Crystals of four elements: volume per atom and density

The calculations used PET-OMAD-S as implemented in UPET 0.3.1. They were carried out for 15 crystals of four elements. The table gives the resulting volume per atom and density. The mean atomic mass depends only on the formula. It is not an output of the calculations.

```
crystal      structure  volume per atom (Å³)  density (g/cm³)  mean atomic mass (u)
PtIrRuMo3         Amm2                 14.63             14.7                129.37
TaWMoP3             Cm                 14.57             10.5                 92.28
HfNb2Mo3N6       P-6m2                 10.24              9.9                 61.35
Ca2SnPb3Sb2      P-4m2                 27.61              8.0                133.00
HfSiGe2O8         Cmm2                  9.77              6.8                 39.99
Ta2NbBiO10          Pm                 14.49              6.7                 58.84
ScGeBiTe4        I-4m2                 30.62              6.5                119.57
Ba3MgNb2O9       P-3m1                 13.53              6.3                 51.07
Sc2GaInN4        I-4m2                 11.19              6.1                 41.31
Al8Ni2PtRu          C2                 14.95              5.8                 52.45
Na2TaNbO6       P4/mmm                 12.30              5.6                 41.58
Sc2Al3InN6        Amm2                 10.12              5.1                 30.81
GaIn2AsP2         P3m1                 24.54              4.9                 72.71
Na2TiMoO6           R3                 11.29              4.2                 28.58
CsKNa2Se2        P-4m2                 35.11              3.0                 62.66
```

- The volume per atom ranges from 9.77 Å³ for HfSiGe2O8 to 35.11 Å³ for CsKNa2Se2.
- Where the volume per atom is larger, the mean atomic mass is mostly higher too.
- An exception appears with CsKNa2Se2 and PtIrRuMo3. With 35.11 Å³, CsKNa2Se2 has the larger volume per atom, while PtIrRuMo3 has 14.63 Å³. The mean atomic mass of CsKNa2Se2, 62.66 u, is lower than the 129.37 u of PtIrRuMo3.
- The 3 crystals that contain nitrogen have a mean volume per atom of 10.52 Å³. The others have a mean of 18.62 Å³.
- Compare PtIrRuMo3 with Ta2NbBiO10. Their volumes per atom nearly match, 14.63 Å³ against 14.49 Å³. Their mean atomic masses, 129.37 u and 58.84 u, are clearly apart.